Table of films that contain silicon with work function, density of states near the Fermi level and surface energy

Below are work function, density of states near the Fermi level and surface energy for 6 films that contain silicon. All numbers come from our own PBE calculations in Quantum ESPRESSO.

```
crystal,crystal structure,film,work function (eV),DOS within 0.2 eV of the Fermi level (states/eV per atom),surface energy (J/m²)
Si4GeC3(010),Cm,4.8 Å,5.0,0.31,1.287
NbW2Si6(100),C2/m,11.9 Å,4.8,0.35,2.400
WMoSi4(010),Cmmm,3.9 Å,4.5,1.13,2.333
HfSi(100),NiAs type,9.4 Å,4.4,0.50,1.661
TiSi(010),Cmmm,18.8 Å,3.6,0.67,1.155
ZrSi(010),Pnma,7.6 Å,3.5,0.47,1.793
```

The surface energy is highest for NbW2Si6(100) (2.400 J/m²) and lowest for TiSi(010) (1.155 J/m²). Comparing the surface energy with the work function across the table reveals no clear pattern.